Calculated maximum atomic spin moment and lattice parameter a of crystals of space group P4_132 that contain carbon

For 12 crystals of space group P4_132 that contain carbon, we calculated the maximum atomic spin moment and lattice parameter a with PBE, using VASP 6.6.1, and the results are collected in the table below. Unlike the other columns, the mean atomic mass comes from the formula rather than from the calculations.

```
crystal  max. spin moment of an atom (μB)  mean atomic mass (u)  a (Å)
Ta3Cr2C                              0.00                   110   6.98
V3Al2C                               0.00                    36   6.67
V3Zn2C                               0.00                    49   6.63
V3Re2C                               0.00                    90   6.74
Ni2Mo3C                              0.00                    70   6.68
Co2Mo3C                              1.14                    70   6.69
Cr3Ga2C                              1.16                    51   6.53
Ga2Fe3C                              1.51                    53   6.40
Mn3Zn2C                              1.91                    51   6.44
Fe2W3C                               2.05                   113   6.75
Fe2Mo3C                              2.14                    69   6.73
Ta3Mn2C                              2.46                   111   7.00
```

As a rule, though not without exceptions, a higher mean atomic mass goes along with a larger lattice parameter a in this set. Compare Ga2Fe3C with V3Al2C. The mean atomic mass is higher for Ga2Fe3C (53 u against 36 u), but the lattice parameter a of Ga2Fe3C is smaller (6.40 Å against 6.67 Å). Among these crystals, Ta3Mn2C has the largest lattice parameter a at 7.00 Å, while Ga2Fe3C has the smallest at 6.40 Å.